Below are 15 crystals of two elements. For each one, the table shows the bulk modulus and elastic constant C44 that come out of our EAM calculations in LAMMPS 22 Jul 2025.

```
crystal             bulk modulus (GPa)  C44 (GPa)
Fe3Co2 (I4/mmm)                  183.8        127
Co2Ag3 (R-3m)                    142.6         43
Cu5Ag (P4/mmm)                   109.1         56
CoNi2 (P-3m1)                    179.3         67
CoPt3 (Cu3Au type)               282.9        104
Ag6Au7 (R-3m)                    123.9         13
Ni5Pd (P-3m1)                    149.4         48
CoPd8 (I4/mmm)                   201.0         80
ZrAg5 (F-43m)                    106.8         43
ZrCu (CsCl type)                 109.6         68
PtMo3 (Pm-3n)                    260.2         90
Al4Pt (I4/mmm)                   103.5         45
Pd2Pt3 (R-3m)                    269.5         55
Co3Pt (Cu3Au type)               193.4         88
Fe4Pd (R-3m)                     183.0         61
```

Fe3Co2 has the highest elastic constant C44 in the table, 127 GPa, and Ag6Au7 has the lowest, 13 GPa. The table shows a clear tendency. Crystals whose bulk modulus is higher mostly have an elastic constant C44 that is higher too. One exception shows up with Pd2Pt3 and Fe3Co2: Pd2Pt3 has the higher bulk modulus (269.5 GPa against 183.8 GPa), and still its elastic constant C44 is lower, 55 GPa against 127 GPa. Now look at Co2Ag3 and Cu5Ag, which give another exception. The bulk modulus of Co2Ag3 is higher (142.6 GPa versus 109.1 GPa), but its elastic constant C44 comes out lower than that of Cu5Ag (43 GPa versus 56 GPa). With 183.8 GPa for Fe3Co2 and 183.0 GPa for Fe4Pd, the bulk modulus barely differs, yet we get 127 GPa and 61 GPa for the elastic constant C44.